### Point defects in crystals that contain bismuth: change in volume per atom, substitution energy and distance to the site's neighbours

The table lists the change in volume per atom, substitution energy and distance to the site's neighbours of 13 point defects in crystals that contain bismuth, all calculated with PBE+D3(BJ) in VASP 6.6.1.

```
crystal        crystal structure                      defect  change in volume (%)  substitution energy (eV)  mean distance to neighbours (Å)
TaBiS4                     P-6m2  Ge-doped, cell of 24 atoms                 −2.37                    −0.590                            2.448
BiSbBr6                       R3  Si-doped, cell of 32 atoms                 −2.46                     1.490                            2.576
VBiS4                      P-6m2  Cd-doped, cell of 24 atoms                 −5.09                     0.154                            2.631
Sc2BiSbTe2Se4                 P1   P-doped, cell of 30 atoms                 −2.23                     0.707                            2.644
Bi3Se4                      R-3m  As-doped, cell of 28 atoms                 −1.99                     0.795                            2.783
BiSb3Te5S                    R3m  Se-doped, cell of 40 atoms                 −0.64                    −0.182                            2.831
BiSb2Te3                    P3m1  Se-doped, cell of 36 atoms                 −0.79                    −0.114                            2.843
BiSbTe3                      R3m  Ti-doped, cell of 35 atoms                 −1.36                    −0.482                            2.851
BiSe                       P-3m1  Cl-doped, cell of 36 atoms                  0.61                    −0.060                            2.959
Bi5SbSe6                    P3m1  Sn-doped, cell of 36 atoms                 −0.73                    −0.154                            2.987
Bi3SbTe6                      Cm  Pb-doped, cell of 30 atoms                 −0.35                     0.201                            3.198
Bi2Sb4Te9                    P-1   I-doped, cell of 30 atoms                  0.92                    −0.205                            3.224
Bi3Sb3Te5Se4                  Cm   I-doped, cell of 30 atoms                  2.16                     0.131                            3.309
```

Sort by change in volume per atom and the distance to the site's neighbours mostly climbs along, though a few crystals step out of line. Compare Ge-doped TaBiS4 and Cd-doped VBiS4. The change in volume per atom of Ge-doped TaBiS4 is larger (−2.37 % against −5.09 %), but its distance to the site's neighbours is smaller (2.448 Å against 2.631 Å).

We treat the defects as neutral, with energies for atoms exchanged with the pure elements.